**Crystals of three elements and their calculated elastic constant C44, minimum direct gap and volume per atom**

Calculations with PBE in GPAW 26.7.0 provide the elastic constant C44, minimum direct gap and volume per atom of the 15 crystals of three elements compiled below.

```
crystal                    C44 (GPa)  minimum direct gap (eV)  volume per atom (Å³)
K2IBr (P4/mmm)                     2                    3.382                  36.7
La2Se2S (P-6m2)                    6                    1.579                  35.1
InTlTe2 (I4/mcm)                  11                    0.702                  34.3
Cd2SeS (P-4m2)                    24                    0.712                  27.7
CdPb2Se3 (P-3m1)                  22                    0.547                  27.6
Zn3Te2Se (P6_3mc)                 19                    0.564                  27.4
ZnCdSe2 (I-42d)                   29                    0.765                  26.3
Al2CdSe4 (spinel)                 42                    1.306                  23.5
ZnHgS2 (R3m)                      20                    0.399                  23.4
ZnAl2Se4 (spinel)                 50                    1.443                  21.8
ScPdSb (half-Heusler)             55                    1.124                  21.6
HfNiGe (half-Heusler)             86                    1.265                  16.8
Sc2SeO2 (I4/mmm)                   3                    2.009                  15.0
ScTaO4 (I-4m2)                    36                    2.987                  13.5
SrTiO3 (cubic perovskite)        109                    2.208                  12.3
```

The elastic constant C44 ranges from 2 GPa for K2IBr to 109 GPa for SrTiO3. In most cases, the elastic constant C44 is lower where the volume per atom is larger. Comparing Cd2SeS with Sc2SeO2 gives a counterexample. The volume per atom of Cd2SeS (27.7 Å³) exceeds that of Sc2SeO2 (15.0 Å³), while the elastic constant C44 of Cd2SeS (24 GPa) is higher than that of Sc2SeO2 (3 GPa).